For 9 crystals of space group Cc that contain sulfur, we calculated the volume per atom, lattice parameter c and band gap. The calculations used HSE06 and were carried out in the unnamed plane-wave code.

| crystal | volume per atom (Å³) | c (Å) | band gap (eV) |
|---|---|---|---|
| Mg2CdS3 | 23.563 | 7.026 | 3.58 |
| Al2TeSeS | 27.347 | 7.198 | 3.44 |
| Ga2S3 | 22.300 | 7.075 | 2.92 |
| Ga2TeSeS | 27.883 | 7.241 | 2.79 |
| GaCuSeS | 20.492 | 6.634 | 1.73 |
| GaCuTeS | 22.950 | 6.854 | 1.64 |
| GaCdCuS3 | 20.983 | 6.800 | 1.52 |
| InCuSeS | 23.150 | 6.996 | 1.07 |
| CdAg2SnTe3S | 31.572 | 8.971 | 0.61 |

The volume per atom and the lattice parameter c mostly move together. A larger volume per atom usually comes with a larger lattice parameter c. The tendency does not hold for InCuSeS and Ga2S3. Of the two, InCuSeS has the larger volume per atom, at 23.150 Å³ compared with 22.300 Å³. But its lattice parameter c of 6.996 Å is smaller than the 7.075 Å of Ga2S3. Split the table in two. The 4 crystals that contain copper average 6.821 Å in lattice parameter c, and the remaining ones average 7.502 Å. Of all the crystals here, CdAg2SnTe3S has the largest lattice parameter c, at 8.971 Å. GaCuSeS has the smallest, at 6.634 Å.